**Formation energy and minimum direct gap in crystals of space group C2**

Calculations with PBEsol in VASP 6.6.1 give the formation energy and minimum direct gap shown here. The set holds 11 crystals of space group C2.

```
crystal,formation energy (eV/atom),minimum direct gap (eV)
Al2In2S5O,-0.988,0.74
MgZn4CdTe6,-0.458,1.23
MgZn4CdSe6,-0.731,1.23
Pb2P2S7,-0.373,1.87
ZrHfSe2S2,-1.070,1.95
MgZn4CdS6,-0.873,1.99
V2Pb3O8,-1.959,2.71
Ti4GeSnO12,-2.531,3.57
Na2TaNbO6,-2.610,4.02
KLiTa2O6,-2.696,4.34
LaYSi2O7,-3.308,4.76
```

LaYSi2O7 has the largest minimum direct gap in the table, at 4.76 eV. Al2In2S5O has the smallest minimum direct gap, at 0.74 eV. In most cases, the minimum direct gap is smaller when the formation energy is higher. This is a tendency, not a law.

Pb2P2S7 goes against this. Its formation energy is higher than that of Al2In2S5O, -0.373 eV/atom against -0.988 eV/atom. Yet its minimum direct gap is larger: 1.87 eV against 0.74 eV. Of the crystals listed, 6 contain oxygen. On average their minimum direct gap is 3.36 eV, against 1.65 eV for the rest.